The following table collects the calculated densities of states near the Fermi level of 7 crystals of four elements. The calculations were carried out in CP2K at the PBE level. Before these calculations, the structures were relaxed with PBEsol. No calculation enters the mean atomic mass, which is given by the formula of each crystal.

| crystal | structure | DOS within 0.2 eV of the Fermi level (states/eV per atom) | mean atomic mass (u) |
|---|---|---|---|
| Sr2ZrOsO6 | P4/mmm | 0.4 | 55.27 |
| TiAlBi2O6 | C2/m | 0.3 | 58.88 |
| CaRuPbO4 | I4mm | 0.5 | 58.91 |
| LuScPCl | R3m | 0.4 | 71.59 |
| ScPb2SbS6 | Fm-3m | 0.4 | 77.35 |
| TaAlNiRu | P4mm | 0.8 | 91.92 |
| TaCo4Ir2W | Amm2 | 0.7 | 123.12 |

A higher mean atomic mass goes, as a rule, with a higher density of states near the Fermi level. A counterexample is provided by ScPb2SbS6 and CaRuPbO4. The mean atomic mass is 77.35 u for ScPb2SbS6 and 58.91 u for CaRuPbO4, so that of ScPb2SbS6 is higher. The density of states near the Fermi level is 0.4 states/eV per atom for ScPb2SbS6 and 0.5 states/eV per atom for CaRuPbO4, so that of ScPb2SbS6 is lower.

Of the crystals listed, 3 contain oxygen. Their mean density of states near the Fermi level is 0.4 states/eV per atom, while that of the others is 0.6 states/eV per atom. Of all crystals listed, TaAlNiRu has the highest density of states near the Fermi level (0.8 states/eV per atom) and TiAlBi2O6 the lowest (0.3 states/eV per atom).